This brief covers 9 films with (001) faces that contain tellurium. For each, it gives density of states near the Fermi level and surface energy. The values come from PBE calculations run in GPAW.

```
crystal        crystal structure    film  DOS within 0.2 eV of the Fermi level (states/eV per atom)  surface energy (J/m²)
Hf5Te4(001)                 I4/m   7.6 Å                                                       0.92                    1.2
Ti5Te4(001)                 I4/m   5.6 Å                                                       1.00                    1.0
ZrTe(001)                   Pnma   7.0 Å                                                       0.83                    0.7
PdPtTe2(001)                C2/m  13.6 Å                                                       0.65                    0.6
PdSbTe(001)                P2_13  13.3 Å                                                       0.45                    0.4
IrTe2(001)                  Pa-3  13.1 Å                                                       0.46                    0.4
CrTe(001)              rock salt  14.3 Å                                                       0.52                    0.3
Nb4AlTe8(001)              F-43m  16.9 Å                                                       0.53                    0.2
Te(001)                    Pm-3m  12.8 Å                                                       0.57                    0.1
```

Sorting by surface energy roughly sorts by density of states near the Fermi level too. The crystals with a higher surface energy mostly show a higher density of states near the Fermi level. PdSbTe(001) goes against this trend. Its surface energy is higher than that of Te(001), 0.4 J/m² against 0.1 J/m². Yet its density of states near the Fermi level is lower, 0.45 states/eV per atom against 0.57 states/eV per atom. One more case is IrTe2(001) against Nb4AlTe8(001). For surface energy, IrTe2(001) has 0.4 J/m² and Nb4AlTe8(001) has 0.2 J/m². For density of states near the Fermi level, IrTe2(001) has 0.46 states/eV per atom and Nb4AlTe8(001) has 0.53 states/eV per atom. IrTe2(001) thus combines the higher surface energy with the lower density of states near the Fermi level. At the top of the density of states near the Fermi level range is Ti5Te4(001), with 1.00 states/eV per atom. At the bottom is PdSbTe(001), with 0.45 states/eV per atom.